We calculated the substitution energy, gap between filled and empty levels and change in volume per atom for 10 selenium-doped crystals with r2SCAN+D3(BJ) in the unnamed plane-wave code, and the results are listed below.

| crystal | crystal structure | defect | substitution energy (eV) | gap between filled and empty levels (eV) | change in volume (%) |
|---|---|---|---|---|---|
| GeN2 | Pa-3 | Se-doped, cell of 24 atoms | 6.48 | 0.0 | 10.7 |
| Li7TaO6 | R3 | Se-doped, cell of 56 atoms | 4.42 | 3.9 | 4.4 |
| ZnGa2O4 | spinel | Se-doped, cell of 28 atoms | 6.91 | 1.1 | 3.1 |
| HfNb3O6 | R-3 | Se-doped, cell of 40 atoms | 4.65 | 1.1 | 2.3 |
| GaIn4SbP4 | R3m | Se-doped, cell of 30 atoms | 0.33 | 0.0 | 1.7 |
| SiB3 | Imma | Se-doped, cell of 64 atoms | 0.41 | 1.2 | 1.0 |
| Mo4Te3S5 | P3m1 | Se-doped, cell of 48 atoms | 0.33 | 0.0 | 0.5 |
| GaB5As6 | Cm | Se-doped, cell of 36 atoms | 1.68 | 0.0 | 0.4 |
| ZnSnP2 | I-42d | Se-doped, cell of 40 atoms | 2.60 | 0.9 | 0.0 |
| GeBiTe3 | P-31m | Se-doped, cell of 30 atoms | -0.28 | 0.7 | -0.9 |

As a general tendency, the substitution energy is higher where the change in volume per atom is larger. Here is one case that does not fit: the change in volume per atom is 1.7 % for Se-doped GaIn4SbP4 and 0.0 % for Se-doped ZnSnP2, while the substitution energy is 0.33 eV for Se-doped GaIn4SbP4 and 2.60 eV for Se-doped ZnSnP2, so Se-doped GaIn4SbP4 has the lower substitution energy of the two. The substitution energy runs from -0.28 eV for Se-doped GeBiTe3 up to 6.91 eV for Se-doped ZnGa2O4. If you take only the 3 crystals that contain oxygen, their substitution energy averages 5.33 eV, compared with 1.65 eV for the rest.

A quick note on the defects: they are neutral, and the energies refer to atoms exchanged with the pure elements.